For 7 crystals of space group R3m I ran r2SCAN calculations in GPAW to get the band gaps. The values are in the table. The crystal structures had been relaxed with PBE before these calculations. I took the mean atomic mass from the formula, not from the calculations.

```
crystal   mean atomic mass (u)  band gap (eV)
InGaZnO4                    45           1.54
GaAuAsP                     93           0.00
HfSiC2                      58           1.57
InBP2                       47           0.20
GaBP2                       36           0.72
ZnBeTeS                     59           1.32
AlBP2                       25           0.84
```

Of all rows, HfSiC2 shows the largest band gap, at 1.57 eV. The smallest band gap belongs to GaAuAsP, at 0.00 eV. There is no clear trend linking the mean atomic mass to the band gap across these rows. Going down the group in the series AlBP2 0.84 eV, GaBP2 0.72 eV, InBP2 0.20 eV, the band gap falls at each step.